### Table of mean nearest-neighbour distance and formation energy for crystals that contain aluminium

For 10 crystals that contain aluminium, PBE calculations in VASP yield the mean nearest-neighbour distance and formation energy shown in the table. The formula alone sets the mean atomic mass, so this column is not a calculated result.

```
crystal        structure  mean atomic mass (u)  mean nearest-neighbour distance (Å)  formation energy (eV/atom)
AlIn                R-3m                 70.90                                 3.11                      0.1891
Al6As               R-3m                 33.83                                 2.50                      0.1475
Na2Al2SiPb          P4mm                 55.87                                 2.85                     -0.0425
AlGa4InSb6            Cm                 95.94                                 2.70                     -0.1487
AlGaIn2Sb2As2         Pm                 89.96                                 2.60                     -0.1849
AlIn3SbAs3          Pmm2                 89.75                                 2.61                     -0.2354
AlCuMo2S8             P2                 44.91                                 2.34                     -0.3762
AlGaSe3              R3c                 66.72                                 2.55                     -0.5828
AlTlBi2O6         P4/mmm                 74.53                                 2.10                     -1.0687
AlFeBi2O6         P4/mmm                 59.68                                 2.06                     -1.5165
```

In general, where the formation energy is higher, the mean nearest-neighbour distance is larger too. One exception is Al6As compared with AlIn3SbAs3. Its formation energy is higher (0.1475 eV/atom against -0.2354 eV/atom), while its mean nearest-neighbour distance is smaller (2.50 Å against 2.61 Å).

Crystals that contain indium, 4 in all, average -0.0950 eV/atom in formation energy, against -0.5732 eV/atom for the remainder. AlIn tops the table in formation energy with 0.1891 eV/atom. AlFeBi2O6 sits at the bottom with -1.5165 eV/atom.